Table of mean nearest-neighbour distance and longitudinal speed of sound for crystals that contain tin

For 16 crystals that contain tin, we calculated the mean nearest-neighbour distance and longitudinal speed of sound with PET-MAD-S 1.6+D3(BJ), using UPET. The results are collected in the table below. It should be kept in mind that calculations like these do not show whether each of these crystals can be made, and some have so far existed only on paper.

| crystal | structure | mean nearest-neighbour distance (Å) | longitudinal speed of sound (km/s) |
|---|---|---|---|
| CsSnBr3 | cubic perovskite | 3.134 | 2.9 |
| CsRbSnF6 | P3m1 | 2.204 | 3.2 |
| CdCu4HgSn2Te8 | Amm2 | 2.629 | 3.3 |
| CsSnCl3 | cubic perovskite | 2.997 | 3.4 |
| Ti2SnPbO6 | I4mm | 1.963 | 4.3 |
| Zn4Ge2SnPbAs8 | C2 | 2.460 | 4.3 |
| Zr3HfSn4S16 | P2/m | 2.558 | 4.3 |
| TiSnO3 | P4mm | 1.943 | 4.6 |
| Sn3N4 | P6_3/m | 2.029 | 5.2 |
| SnC | zinc blende | 2.180 | 6.1 |
| Sn3N4 | Fd-3m | 2.114 | 6.6 |
| ZrZn4SiGeSnN8 | P1 | 1.885 | 6.8 |
| SiSn2PbO8 | Cmmm | 1.919 | 6.8 |
| GeSnO4 | P-42_1m | 1.915 | 7.5 |
| Mg2SiSnN4 | I-4 | 1.878 | 7.9 |
| SnSiO4 | P-42_1m | 1.824 | 8.5 |

The longitudinal speed of sound and the mean nearest-neighbour distance largely run against each other here: a higher longitudinal speed of sound usually comes with a smaller mean nearest-neighbour distance. SnC and Ti2SnPbO6 run against this pattern. SnC has the higher longitudinal speed of sound (6.1 km/s vs. 4.3 km/s), and still its mean nearest-neighbour distance, 2.180 Å, is larger than the 1.963 Å found for Ti2SnPbO6. Of the crystals listed, 4 contain silicon. Their longitudinal speed of sound averages 7.5 km/s, against 4.6 km/s for the remaining ones. Looking at the longitudinal speed of sound, the largest value belongs to SnSiO4 (8.5 km/s) and the smallest to CsSnBr3 (2.9 km/s).